**Films that contain tellurium: calculated electron affinity and band gap**

The table below lists the electron affinity and band gap of 11 films that contain tellurium, all calculated with HSE06 in VASP. The crystal structures used here had been relaxed beforehand with r2SCAN.

```
crystal            crystal structure    film  electron affinity (eV)  band gap (eV)
Sn3TeSe2(100)                   Immm   8.7 Å                     3.7          0.947
ZnHg4Te5(11-20)                  R3m   4.5 Å                     3.5          2.102
HgTe(110)                zinc blende  11.5 Å                     4.3          0.963
GaHgSbTe(11-20)                  R3m   8.9 Å                     3.8          1.381
MgTe(11-20)                 wurtzite   9.2 Å                     3.0          3.501
CdPb4Te4S(11-20)                 R3m   4.4 Å                     3.4          1.857
B2Te5(100)                      I4/m   7.6 Å                     3.8          1.529
ZnCd4Te4Se(11-20)                R3m   6.7 Å                     3.6          2.278
Ge2TeSe(010)                      Cm  10.1 Å                     4.0          1.165
Sn2Te5(010)                     C2/m   4.3 Å                     3.7          1.607
CdPb4Te5(110)                   I4/m  21.2 Å                     3.8          0.999
```

The electron affinity and the band gap broadly move in opposite directions. Where the electron affinity is larger, the band gap is usually smaller. A counterexample is provided by Ge2TeSe(010), whose electron affinity of 4.0 eV is larger than the 3.7 eV of Sn3TeSe2(100), while its band gap of 1.165 eV is larger than that of Sn3TeSe2(100), which is 0.947 eV. The band gap ranges from 0.947 eV for Sn3TeSe2(100) to 3.501 eV for MgTe(11-20).